For 13 crystals of space group Pa-3, SIESTA calculations at the LDA level give the lattice parameter a and Young's modulus shown below.

| crystal | a (Å) | Young's modulus (GPa) |
|---|---|---|
| RuO2 | 4.792 | 442.2 |
| ZrSe2 | 6.534 | 75.6 |
| RuS2 | 5.572 | 336.9 |
| TiSe2 | 6.232 | 92.2 |
| HfS2 | 6.167 | 110.8 |
| PdTe2 | 6.579 | 85.8 |
| WS2 | 5.806 | 163.8 |
| TiS2 | 5.893 | 96.6 |
| ZrTe2 | 7.033 | 57.5 |
| PtS2 | 5.802 | 127.2 |
| PtTe2 | 6.602 | 89.0 |
| HfSe2 | 6.469 | 95.1 |
| GeO2 | 4.703 | 404.0 |

As lattice parameter a rises, Young's modulus mostly falls. Against this tendency, the lattice parameter a of PtTe2 exceeds that of ZrSe2 (6.602 Å against 6.534 Å), while its Young's modulus is higher: 89.0 GPa against 75.6 GPa.